Survey of minimum direct gap, static permittivity and electronic permittivity across crystals of space group C2

Listed below are 15 crystals of space group C2 together with their minimum direct gap, static permittivity and electronic permittivity, each obtained from an r2SCAN calculation in the unnamed plane-wave code.

| crystal | minimum direct gap (eV) | static relative permittivity | electronic relative permittivity |
|---|---|---|---|
| Lu4S5O | 2.93 | 17.61 | 5.685 |
| Al2Au2SeS3 | 2.64 | 10.16 | 6.464 |
| Be2Cd2Te3Se | 2.02 | 10.09 | 7.136 |
| YScSi2O7 | 5.51 | 9.62 | 3.217 |
| Cu2B2SeS3 | 1.80 | 9.33 | 8.079 |
| Ge2Se3S | 2.36 | 8.96 | 6.217 |
| Al2Ag2TeSe3 | 1.69 | 8.83 | 6.493 |
| Mg2Cd2Te3Se | 1.97 | 8.73 | 5.854 |
| B3BiO6 | 4.96 | 8.56 | 3.310 |
| GaPSe2S2 | 2.35 | 8.46 | 5.745 |
| Al2Ag2SeS3 | 2.32 | 7.88 | 5.474 |
| Li2In2SeS3 | 2.50 | 7.82 | 4.806 |
| Li2Al2SeS3 | 3.84 | 6.61 | 4.150 |
| Ga3AsP2O12 | 4.75 | 5.71 | 2.703 |
| TiSi2O6 | 4.86 | 5.41 | 2.770 |

The minimum direct gap and the electronic permittivity broadly move in opposite directions: entries whose minimum direct gap is larger mostly have an electronic permittivity that is lower. Al2Au2SeS3 and Al2Ag2SeS3 illustrate an exception: the minimum direct gap of Al2Au2SeS3 (2.64 eV) is larger than that of Al2Ag2SeS3 (2.32 eV), but the electronic permittivity of Al2Au2SeS3 (6.464) is higher than that of Al2Ag2SeS3 (5.474). Another exception is found in Lu4S5O and Li2In2SeS3. Although Lu4S5O has the larger minimum direct gap, at 2.93 eV compared with 2.50 eV, its electronic permittivity is higher, being 5.685 against 4.806 for Li2In2SeS3. The largest minimum direct gap in the table belongs to YScSi2O7 (5.51 eV). The smallest minimum direct gap belongs to Al2Ag2TeSe3 (1.69 eV). A mean minimum direct gap of 2.35 eV is found for the 10 crystals that contain selenium, and one of 4.60 eV for those that do not.